The following table gives the calculated Fermi velocity, mean nearest-neighbour distance and formation energy for each of 8 crystals that contain copper. All values were obtained with PBE+D4 in CP2K.

```
crystal    structure  mean Fermi velocity (×10⁵ m/s)  mean nearest-neighbour distance (Å)  formation energy (eV/atom)
CaCuSO          Pmmm                             6.2                               2.2512                     -1.2348
CuO         P4_2/mmc                             3.0                               1.9533                     -0.5782
CuSe     zinc blende                             5.2                               2.3628                     -0.0662
Cu2IN             C2                             3.2                               2.0518                      0.3020
Cu2NCl            C2                             3.6                               2.0540                      0.2438
CuSe        P4_2/mmc                             7.4                               2.4096                     -0.0047
CaCuTeO         Pmmm                             4.2                               2.3827                     -0.6792
Cu2BrN         P-4m2                             4.3                               2.0943                      0.3388
```

The highest Fermi velocity in the table belongs to CuSe (P4_2/mmc) (7.4 ×10⁵ m/s), the lowest to CuO (3.0 ×10⁵ m/s). A larger mean nearest-neighbour distance is generally accompanied by a higher Fermi velocity in this table. Consider, as a counterexample, CaCuTeO and CaCuSO. The mean nearest-neighbour distance is 2.3827 Å for CaCuTeO and 2.2512 Å for CaCuSO, whereas the Fermi velocity is 4.2 ×10⁵ m/s and 6.2 ×10⁵ m/s, so the Fermi velocity of CaCuTeO is lower despite its larger mean nearest-neighbour distance. If we separate the 3 crystals that contain nitrogen from the rest, we find a mean Fermi velocity of 3.7 ×10⁵ m/s for them and of 5.2 ×10⁵ m/s for the others.